Gathered in the table are 8 films with (11-20) faces, together with their surface energy and band gap as calculated with the unnamed plane-wave code using PBEsol.

\begin{tabular}{lrrrr}
\hline
crystal & crystal structure & film & surface energy (J/m²) & band gap (eV) \\
\hline
Al4GaSb5(11-20) & R3m & 8.7 Å & 0.60 & 0.622 \\
Ta2AlC(11-20) & P6\_3/mmc & 7.7 Å & 3.14 & 0.000 \\
Mg2ZnCdO4(11-20) & P3m1 & 8.3 Å & 1.06 & 1.606 \\
V3Al2WC2(11-20) & P3m1 & 4.4 Å & 2.99 & 0.000 \\
Zn2Cd2TeS3(11-20) & P3m1 & 6.1 Å & 0.26 & 1.820 \\
CdCN2(11-20) & R-3m & 12.3 Å & 0.48 & 2.179 \\
MgPbO3(11-20) & R3c & 8.1 Å & 1.19 & 0.879 \\
HfSiC2(11-20) & R3m & 8.2 Å & 1.65 & 0.744 \\
\hline
\end{tabular}

On the whole, the surface energy and the band gap move in opposite directions: where the surface energy is higher, the band gap is usually smaller. One departure from the trend concerns MgPbO3(11-20) and Al4GaSb5(11-20). Although the surface energy of MgPbO3(11-20) is higher, at 1.19 J/m² compared with 0.60 J/m², its band gap is larger, 0.879 eV against 0.622 eV. The 3 crystals that contain aluminium have a mean surface energy of 2.24 J/m², compared with 0.93 J/m² for the remainder.